Table of Fermi velocity, volume per atom and density of states near the Fermi level, crystals that contain molybdenum

For 14 crystals that contain molybdenum, the Fermi velocity, volume per atom and density of states near the Fermi level were calculated in the unnamed code with PBEsol. The results are tabulated here. The mean atomic mass requires no calculation beyond the formula.

| crystal | mean atomic mass (u) | mean Fermi velocity (×10⁵ m/s) | volume per atom (Å³) | DOS within 0.2 eV of the Fermi level (states/eV per atom) |
|---|---|---|---|---|
| Ta3Mo (P4/mmm) | 159.70 | 5.482 | 16.973 | 1.102 |
| ScNbMo2 (P2/m) | 82.44 | 4.025 | 16.815 | 0.995 |
| NbMoAs2 (P-3m1) | 84.67 | 4.220 | 16.399 | 0.452 |
| TiMoGe (R3m) | 72.15 | 1.841 | 16.077 | 0.888 |
| NbW2Mo (Pmmm) | 139.13 | 7.676 | 15.974 | 0.420 |
| TiMo (P2_1/m) | 71.91 | 3.295 | 15.513 | 1.134 |
| CuMo3 (Cu3Au type) | 87.85 | 6.251 | 14.277 | 0.575 |
| CuRhMo2 (P4mm) | 89.59 | 2.286 | 14.021 | 1.204 |
| Mo2C (CdI2 type) | 67.97 | 6.393 | 12.262 | 0.472 |
| TaMoCN (P-6m2) | 75.73 | 4.980 | 12.110 | 0.481 |
| Mo2PN (P-6m2) | 59.22 | 4.025 | 11.877 | 0.630 |
| WMoN2 (Imm2) | 76.95 | 6.003 | 9.983 | 0.511 |
| MoN (NiAs type) | 54.98 | 7.085 | 9.777 | 0.467 |
| VMoN2 (P-3m1) | 43.73 | 5.011 | 9.105 | 0.465 |

Range of the Fermi velocity: from 1.841 ×10⁵ m/s for TiMoGe to 7.676 ×10⁵ m/s for NbW2Mo. In most cases, the Fermi velocity is lower where the density of states near the Fermi level is higher. One case against the trend: for CuMo3 the density of states near the Fermi level is 0.575 states/eV per atom and the Fermi velocity is 6.251 ×10⁵ m/s, for NbMoAs2 the density of states near the Fermi level is 0.452 states/eV per atom and the Fermi velocity is 4.220 ×10⁵ m/s. The higher density of states near the Fermi level here comes with the higher Fermi velocity.